For 9 crystals that contain scandium, the band gap, density, density of states near the Fermi level and volume per atom were calculated with RPBE, using GPAW. The results are given in the following table.

```
crystal,structure,band gap (eV),density (g/cm³),DOS within 0.2 eV of the Fermi level (states/eV per atom),volume per atom (Å³)
ScRu,CsCl type,0.000,7.151,0.99,16.96
ScPt,CsCl type,0.000,10.826,0.63,18.41
ScPd3,Cu3Au type,0.000,9.160,0.62,16.51
ScAl2,cubic Laves,0.000,2.943,0.61,18.61
ScGa,CsCl type,0.000,4.880,0.49,19.51
ScIrSi3,I4mm,0.000,6.362,0.31,16.78
ScBi,rock salt,0.000,7.476,0.20,28.20
ScSb,rock salt,0.000,5.297,0.18,26.13
ScAs,rock salt,0.000,4.705,0.13,21.15
```

Among these crystals, ScPd3 had the smallest volume per atom (16.51 Å³) and ScBi the largest (28.20 Å³). The volume per atom and the density of states near the Fermi level tended to move in opposite directions: where the volume per atom was larger, the density of states near the Fermi level was usually lower. This did not hold for ScRu and ScPd3. The volume per atom of ScRu, 16.96 Å³, exceeded that of ScPd3, 16.51 Å³, but the density of states near the Fermi level of ScRu was higher, at 0.99 states/eV per atom against 0.62 states/eV per atom. For the series ScAs 21.15 Å³, ScSb 26.13 Å³, ScBi 28.20 Å³, which differed only in one element taken from successive periods of the same group, the volume per atom increased each time. Although the volume per atom of ScRu, 16.96 Å³, was close to that of ScIrSi3, 16.78 Å³, their density of states near the Fermi level differed markedly, at 0.99 states/eV per atom and 0.31 states/eV per atom. RPBE usually gives volumes slightly larger than measured ones, and therefore densities that are slightly too low.